**The substitution energy and distance to the site's neighbours of chlorine-doped crystals**

For this comparison I took 10 chlorine-doped crystals and calculated their substitution energy and distance to the site's neighbours with SevenNet-l3i5, using SevenNet.

| crystal | crystal structure | defect | substitution energy (eV) | mean distance to neighbours (Å) |
|---|---|---|---|---|
| Pb3SeS2 | I4/mmm | Cl-doped, cell of 30 atoms | −0.8 | 3.21 |
| Mg2MnSe3 | Immm | Cl-doped, cell of 36 atoms | −0.4 | 2.84 |
| NbMoCN | P3m1 | Cl-doped, cell of 36 atoms | 1.5 | 2.41 |
| BP | wurtzite | Cl-doped, cell of 72 atoms | 2.5 | 2.13 |
| TaNbO5 | Pm | Cl-doped, cell of 28 atoms | 3.0 | 2.43 |
| GeSn3O8 | Immm | Cl-doped, cell of 24 atoms | 3.0 | 2.41 |
| SrTiO3 | P4/mbm | Cl-doped, cell of 30 atoms | 3.3 | 2.37 |
| Mg3ZnO4 | Pmm2 | Cl-doped, cell of 32 atoms | 3.3 | 2.38 |
| GeO2 | P4_2/mnm | Cl-doped, cell of 24 atoms | 3.7 | 2.26 |
| MgSiN2 | Pna2_1 | Cl-doped, cell of 32 atoms | 5.0 | 2.33 |

Crystals with a larger distance to the site's neighbours mostly turn out to have a lower substitution energy. The rule does not hold for Cl-doped Mg3ZnO4 compared with Cl-doped BP. Its distance to the site's neighbours is larger (2.38 Å versus 2.13 Å), but its substitution energy is higher (3.3 eV versus 2.5 eV). The largest distance to the site's neighbours in the table belongs to Cl-doped Pb3SeS2, at 3.21 Å, and the smallest to Cl-doped BP, at 2.13 Å.